The table below lists the band gaps of 15 crystals of three elements, which I calculated with r2SCAN in GPAW. The geometries came from an earlier relaxation with PBE+D3(BJ). I took the mean atomic mass directly from the formula, as it did not come out of the calculations.

| crystal | structure | band gap (eV) | mean atomic mass (u) |
|---|---|---|---|
| CrTeO6 | Pm | 1.2 | 34.45 |
| AlGaCl6 | C2 | 4.2 | 38.68 |
| Ti2SeS3 | P3m1 | 0.0 | 45.15 |
| TiSnS4 | P3m1 | 0.6 | 49.14 |
| VSnS4 | P3m1 | 0.0 | 49.65 |
| VSbS4 | P-6m2 | 0.0 | 50.16 |
| Nb2PdS6 | C2/m | 0.0 | 53.84 |
| LuScCl6 | R3 | 4.3 | 54.08 |
| TaBiCl8 | P2 | 2.5 | 67.35 |
| ZrHf3S8 | P2/m | 1.1 | 73.60 |
| YMoSe3 | P3m1 | 0.0 | 84.35 |
| MoTeS | P6_3mc | 0.4 | 85.20 |
| TaAsCl | P-6m2 | 0.0 | 97.11 |
| HfSnSe4 | P2/m | 0.0 | 102.18 |
| WTeSe | P6_3mc | 0.8 | 130.14 |

The 4 crystals that contain chlorine had a mean band gap of 2.8 eV, against 0.4 eV for the rest. I could not see any clear link between the band gap and the mean atomic mass in these results.